Calculations with PET-OMAD-S in UPET gave mean nearest-neighbour distance, density and formation energy for 6 crystals of three elements. The results are listed below. The mean atomic mass is not a calculated result. It follows from the formula.

```
crystal           mean nearest-neighbour distance (Å)  density (g/cm³)  formation energy (eV/atom)  mean atomic mass (u)
HfGeTe4 (Cmc2_1)                               2.7445              7.4                       -0.47                   127
Sc5GaN6 (P4/mmm)                               2.1816              4.8                       -1.75                    32
Y2H2C (P-3m1)                                  2.3226              4.7                       -0.60                    38
ScAlN2 (Pmn2_1)                                1.9666              3.6                       -1.61                    25
Pt2Bi3As (P2_1)                                2.6558             12.9                       -0.26                   182
InPS4 (I-4)                                    2.1267              3.2                       -0.39                    46
```

The formation energy is highest for Pt2Bi3As (-0.26 eV/atom) and lowest for Sc5GaN6 (-1.75 eV/atom). Sorted by mean atomic mass, the crystals show a mostly rising formation energy. A crystal with a higher mean atomic mass usually has a higher formation energy. Compare HfGeTe4 and InPS4. For HfGeTe4, the mean atomic mass is 127 u, for InPS4 it is 46 u. So the mean atomic mass of HfGeTe4 is higher. But the formation energy of HfGeTe4, -0.47 eV/atom, is lower than that of InPS4, -0.39 eV/atom.